For 10 crystals that contain indium, the effective hole mass and minimum direct gap given here were calculated with r2SCAN, using the unnamed plane-wave code. All structures used here had first been relaxed with PBEsol. The mean atomic mass is not a result of the calculations but follows directly from the formula.

```
crystal       structure  hole mass (mₑ)  minimum direct gap (eV)  mean atomic mass (u)
AlGa4InAs2P4         Cm           0.243                      1.8                 57.87
AlGaIn2As3P          Cm           0.159                      1.0                 72.76
Al5In3Sb8            Cm           0.158                      1.2                 90.84
AlGaIn2O6            Cm           2.300                      2.2                 42.23
AlIn2SbP2          Imm2           0.176                      0.8                 73.39
AlGa2In2As5         R3m           0.112                      0.5                 77.07
Al2In4Sb3P3          Cm           0.153                      0.5                 80.95
AlGa2InO6            Cm           2.763                      3.0                 37.72
GaIn6P7             R3m           0.187                      0.9                 69.68
Al2GaIn2P5          R3m           0.286                      1.5                 50.82
```

Crystals with a larger minimum direct gap mostly also have a larger effective hole mass. Not every pair follows the pattern. For Al5In3Sb8 and AlIn2SbP2, the minimum direct gaps are 1.2 eV and 0.8 eV, so Al5In3Sb8 has the larger minimum direct gap, yet the effective hole masses are 0.158 mₑ and 0.176 mₑ, and the effective hole mass of Al5In3Sb8 is the smaller one. The 7 crystals that contain gallium have a mean minimum direct gap of 1.6 eV, and the others one of 0.8 eV.